### Computed values for sheets that contain hafnium: density of states near the Fermi level and work function

The table below gives the density of states near the Fermi level and work function of 6 sheets that contain hafnium, calculated with rev-vdW-DF2 in CP2K. The structures used had previously been relaxed with PBE+D3(BJ).

| crystal | form | DOS within 0.2 eV of the Fermi level (states/eV per atom) | work function (eV) |
|---|---|---|---|
| ZrHfTe2Se2 | single layer | 0.2 | 4.862 |
| Hf2Te2SeS | single layer | 0.2 | 4.982 |
| HfTeSe | 2 layers | 0.2 | 5.012 |
| ZrHfTaSe6 | 2 layers | 0.4 | 5.124 |
| ZrHf2TaSe8 | 2 layers | 0.3 | 5.230 |
| HfTaSn2S8 | 2 layers | 0.1 | 6.069 |

Judged from this table, work function and density of states near the Fermi level are not related in any obvious manner. The density of states near the Fermi level ranges from 0.1 states/eV per atom for HfTaSn2S8 to 0.4 states/eV per atom for ZrHfTaSe6. Averaged over the 3 crystals that contain zirconium, the density of states near the Fermi level is 0.3 states/eV per atom. For the others the mean is 0.2 states/eV per atom.